Using GPAW at the PBEsol level, I obtained the density of states near the Fermi level, density and volume per atom of 11 crystals of space group P3m1, as listed below. Unlike the other columns, the mean atomic mass comes from the formula and not from any calculation.

| crystal | DOS within 0.2 eV of the Fermi level (states/eV per atom) | density (g/cm³) | volume per atom (Å³) | mean atomic mass (u) |
|---|---|---|---|---|
| PdPtBiSb | 0.5 | 12.296 | 21.35 | 158.06 |
| RuRe | 0.8 | 17.132 | 13.92 | 143.64 |
| PtRhRu2 | 1.2 | 14.978 | 13.86 | 125.03 |
| Al2Cu2Au3Sn2 | 0.3 | 10.208 | 18.24 | 112.15 |
| GeSn5 | 0.1 | 5.652 | 32.62 | 111.03 |
| GeSn3C2 | 0.2 | 6.476 | 19.35 | 75.46 |
| MnCr2CoGe2 | 0.9 | 8.383 | 11.99 | 60.52 |
| Li2AlGa2As | 0.2 | 3.943 | 17.92 | 42.54 |
| TiVC | 1.1 | 5.280 | 11.62 | 36.94 |
| Al3AsN2 | 0.2 | 3.729 | 13.65 | 30.65 |
| VAlC2 | 0.3 | 4.037 | 10.48 | 25.49 |

- In this table GeSn5 has the largest volume per atom, 32.62 Å³, and VAlC2 the smallest, 10.48 Å³.
- Crystals with a higher mean atomic mass mostly have a larger volume per atom as well.
- The tendency does not hold for RuRe and GeSn5: although the mean atomic mass of RuRe (143.64 u) is higher than that of GeSn5 (111.03 u), the volume per atom of RuRe (13.92 Å³) is smaller than that of GeSn5 (32.62 Å³).
- The mean atomic mass is nearly the same for Al2Cu2Au3Sn2 and GeSn5 (112.15 u and 111.03 u), yet their volumes per atom differ clearly: 18.24 Å³ and 32.62 Å³.
- The 3 crystals that contain tin have a mean volume per atom of 23.40 Å³. For the others the mean is 14.35 Å³.